So what's in the table: 20 crystals that contain mercury, with volume per atom and formation energy for each, worked out using PET-OMat-S+D3(BJ) in UPET.

```
crystal            volume per atom (Å³)  formation energy (eV/atom)
Hg2BrN (R3m)                       24.1                       0.377
Hg2TeSe (P-4m2)                    32.3                      −0.113
HgPbTe2 (R3m)                      37.2                      −0.048
ZnHg2TeS2 (Imm2)                   26.4                      −0.315
ZnHg4Te5 (R3m)                     33.8                      −0.132
Cd3HgSeS3 (P3m1)                   26.2                      −0.523
Hg4Se3S (Pm)                       26.0                      −0.142
CdHg3S4 (P3m1)                     25.8                      −0.315
CdHgBr4 (P-4m2)                    33.1                      −0.865
Cd4HgTe5 (Imm2)                    34.8                      −0.297
Hg4Te2SeS (P-42m)                  31.4                      −0.115
HgSe (Pnma)                        26.4                      −0.130
Hg3TeSeS (P3m1)                    30.1                      −0.120
CdHgTeS (P3m1)                     30.0                      −0.264
Cd3HgSeS3 (Pm)                     26.2                      −0.533
Zn2BeHgTe4 (C2)                    28.0                      −0.264
Hg4TeSe2S (P-42m)                  30.0                      −0.135
CdHgAsBr (R3m)                     31.5                      −0.233
ZnCdHgS3 (P3m1)                    23.4                      −0.552
CdHg3Br8 (P-42m)                   33.2                      −0.768
```

If you try to line up volume per atom against formation energy here, no pattern really shows up. The range of formation energy runs from −0.865 eV/atom for CdHgBr4 up to 0.377 eV/atom for Hg2BrN.